# The lattice parameter b and minimum direct gap of crystals of space group P2_1/c that contain oxygen

For 9 crystals of space group P2_1/c that contain oxygen, we calculated the lattice parameter b and minimum direct gap with vdW-DF-cx, using SIESTA. The results are collected in the table that follows.

```
crystal   b (Å)  minimum direct gap (eV)
ZrO2     5.2570                     3.64
ZrHfO4   4.8419                     3.59
HfSiO4   4.5742                     3.07
SiGeO4   4.3515                     2.43
Li2ZnO2  5.7687                     2.26
TiO2     4.8899                     2.22
Na2ZnO2  6.0203                     1.60
SnSiO4   4.6019                     1.56
TiSiO4   4.4063                     1.47
```

No crystal here exceeds Na2ZnO2 in lattice parameter b, which reaches 6.0203 Å, and none falls below SiGeO4, at 4.3515 Å. The minimum direct gap does not appear to follow the lattice parameter b in any clear way for this set of crystals. HfSiO4 and SnSiO4 are a near match in lattice parameter b (4.5742 Å and 4.6019 Å) but not in minimum direct gap, which is 3.07 eV for HfSiO4 and 1.56 eV for SnSiO4. On average, the lattice parameter b is 4.4835 Å for the 4 crystals that contain silicon and 5.3556 Å for the remaining ones.